## Crystals of space group P4/mmm that contain nitrogen and their calculated lattice parameter a, minimum optical phonon frequency and maximum zone-centre phonon frequency without LO shift

For 7 crystals of space group P4/mmm that contain nitrogen, the lattice parameter a, minimum optical phonon frequency and maximum zone-centre phonon frequency without LO shift listed here were obtained from calculations with optB88-vdW, carried out in SIESTA 5.4.2.

```
crystal   a (Å)  min. optical phonon at Γ (cm⁻¹)  max. phonon at Γ, no LO shift (cm⁻¹)
HfGeN2    3.246                            -81.9                                 400.7
HfTiCN    3.147                            217.1                                 634.4
TiMoCN    3.073                            184.8                                 577.5
Li2PbAsN  4.200                            -52.4                                 527.7
ZrTiCN    3.171                            236.2                                 633.9
La2PN     4.054                           -199.4                                 264.8
ScInN2    3.262                            143.1                                 495.8
```

The largest lattice parameter a in the table belongs to Li2PbAsN (4.200 Å). The smallest is that of TiMoCN (3.073 Å). Crystals with a larger lattice parameter a tend, on the whole, to have a lower minimum optical phonon frequency. The tendency does not hold for ZrTiCN and TiMoCN. With a lattice parameter a of 3.171 Å, ZrTiCN lies above TiMoCN at 3.073 Å, yet the minimum optical phonon frequency of ZrTiCN is higher, with 236.2 cm⁻¹ against 184.8 cm⁻¹. Although the lattice parameter a of HfGeN2 (3.246 Å) is close to that of ScInN2 (3.262 Å), their minimum optical phonon frequencies differ markedly: -81.9 cm⁻¹ against 143.1 cm⁻¹. Of the crystals listed, 3 contain titanium. Their mean lattice parameter a is 3.130 Å, compared with 3.691 Å for the others.

Negative values in the phonon table are to be read as imaginary frequencies, and their presence shows that the structure, in this form, is not stable.